Point defects in crystals that contain lanthanum compared by distance to the site's neighbours and density of states near the Fermi level

For 7 point defects in crystals that contain lanthanum, the following table gives the distance to the site's neighbours and density of states near the Fermi level. All values were calculated with PBE, using CP2K 2026.2.

```
crystal      crystal structure                      defect  mean distance to neighbours (Å)  DOS within 0.4 eV of the Fermi level (states/eV per atom)
LaPt2Si2                P4/nmm                    12.5% Ge                             2.53                                                      0.504
LaRu3B2                 P6/mmm                     16.7% Y                             3.16                                                      0.733
La2Pd3IrGe4               P4mm                    12.5% Zn                             2.58                                                      0.639
LaRu2P2                 I4/mmm                      25% Ag                             2.50                                                      0.677
LaRh2B2C                I4/mmm  Lu-doped, cell of 30 atoms                             2.63                                                      0.360
LaIrSi3                   I4mm                    16.7% Al                             2.64                                                      0.315
LaS                  rock salt                     3.7% Se                             3.02                                                      0.448
```

Looking down the column for distance to the site's neighbours, we find the largest value for LaRu3B2 with 16.7% Y (3.16 Å) and the smallest for LaRu2P2 with 25% Ag (2.50 Å). Knowing the density of states near the Fermi level of a crystal in this table tells us little about its distance to the site's neighbours.